### Computed band gaps for crystals of space group R3

The entries in the table are the band gaps of 9 crystals of space group R3, computed with PBE+D3 in SIESTA 5.4.2. The crystal structures used here had been relaxed beforehand with PBE. The mean atomic mass is simply obtained from the formula, whereas the other values come from the calculations. As is usual for PBE+D3, the calculated band gaps here are likely to be smaller than the measured ones.

```
crystal        band gap (eV)  mean atomic mass (u)
GaIn3O6                  1.1                    51
Al3InO6                  3.5                    29
LaAl3O6                  4.6                    32
Zn2SiSnO6                1.8                    37
LuAl2GaO6                3.6                    39
LuAl3O6                  4.9                    35
AlGa2InO6                2.4                    38
Zn2GeSnO6                1.2                    42
Zn4SiGeSn2O12            1.5                    40
```

On the whole, the mean atomic mass is lower where the band gap is larger. The trend does not hold for LuAl2GaO6 and Zn2SiSnO6. With 3.6 eV, LuAl2GaO6 has the larger band gap (against 1.8 eV for Zn2SiSnO6), but its mean atomic mass is higher: 39 u against 37 u. Averaged over the 5 crystals that contain aluminium, the band gap is 3.8 eV. For the remaining crystals the mean is 1.4 eV.